Lattice parameter a and formation energy for a set of crystals of space group Cmme that contain tungsten

This table covers 9 crystals of space group Cmme that contain tungsten. For each, it gives the lattice parameter a and formation energy, calculated with PBEsol in Quantum ESPRESSO.

| crystal | a (Å) | formation energy (eV/atom) |
|---|---|---|
| WMo | 3.14 | 0.003 |
| TiAlW4 | 3.15 | -0.005 |
| TaW | 3.20 | -0.047 |
| NbW | 3.20 | -0.045 |
| NbReW | 4.49 | -0.055 |
| TiWSi4 | 4.51 | -0.495 |
| WMoSi4 | 4.52 | -0.528 |
| NbWSi4 | 4.57 | -0.512 |
| TaWSi4 | 4.57 | -0.480 |

A trend links the two properties. When the lattice parameter a is larger, the formation energy is usually lower. An exception is TaWSi4. Its lattice parameter a of 4.57 Å is larger than the 4.52 Å of WMoSi4. Its formation energy of -0.480 eV/atom is higher than the -0.528 eV/atom of WMoSi4. Compare NbReW and TiWSi4. Their lattice parameters a, 4.49 Å and 4.51 Å, are almost equal. Their formation energies, -0.055 eV/atom and -0.495 eV/atom, are clearly different.